Calculations with r2SCAN+rVV10 in the unnamed plane-wave code gave the net spin moment per atom and mean nearest-neighbour distance listed here for 8 sheets that contain chromium.

```
crystal                          form  net moment per atom (μB)  mean nearest-neighbour distance (Å)
CrSe2         turned 180°, Se over Se                      0.78                                2.487
CrSBr                        2 layers                      1.00                                2.428
CrCuBr4                  single layer                      0.56                                2.536
CrCl3                        2 layers                      0.75                                2.346
CrBr2                    single layer                      1.33                                2.538
CrClO                        2 layers                      1.00                                2.088
CrSiTe3                      3 layers                      0.60                                2.523
Cr2InFeCl4O4             single layer                      0.92                                2.136
```

The mean nearest-neighbour distance is largest for CrBr2 (2.538 Å) and smallest for CrClO (2.088 Å). The net spin moment per atom and the mean nearest-neighbour distance show no clear relation in this table.